This table contains 7 crystals that contain hydrogen. Their longitudinal speed of sound and volume per atom were not taken from experiment but calculated with AM05 in SIESTA 5.4.2.

```
crystal          longitudinal speed of sound (km/s)  volume per atom (Å³)
K4HI3 (Pm-3m)                                   2.7                 42.41
K4H3I (Pm-3m)                                   3.5                 33.19
KH (rock salt)                                  4.3                 23.11
NaH (rock salt)                                 5.8                 14.22
VMoH (Cm)                                       6.8                 10.27
LiH (rock salt)                                10.9                  8.13
NiH (rock salt)                                 6.3                  6.16
```

The longitudinal speed of sound ranges from 2.7 km/s for K4HI3 to 10.9 km/s for LiH. In general, a larger volume per atom goes with a lower longitudinal speed of sound in this table, although the relation does not hold for every pair. Against this tendency, the longitudinal speed of sound of VMoH (6.8 km/s) is higher than that of NiH (6.3 km/s), even though the volume per atom of VMoH (10.27 Å³) is larger than that of NiH (6.16 Å³). When one element is exchanged for the next heavier member of its group, as in LiH 10.9 km/s, NaH 5.8 km/s, KH 4.3 km/s, the longitudinal speed of sound drops each time. A mean longitudinal speed of sound of 3.5 km/s is obtained for the 3 crystals that contain potassium, compared with 7.5 km/s for the others.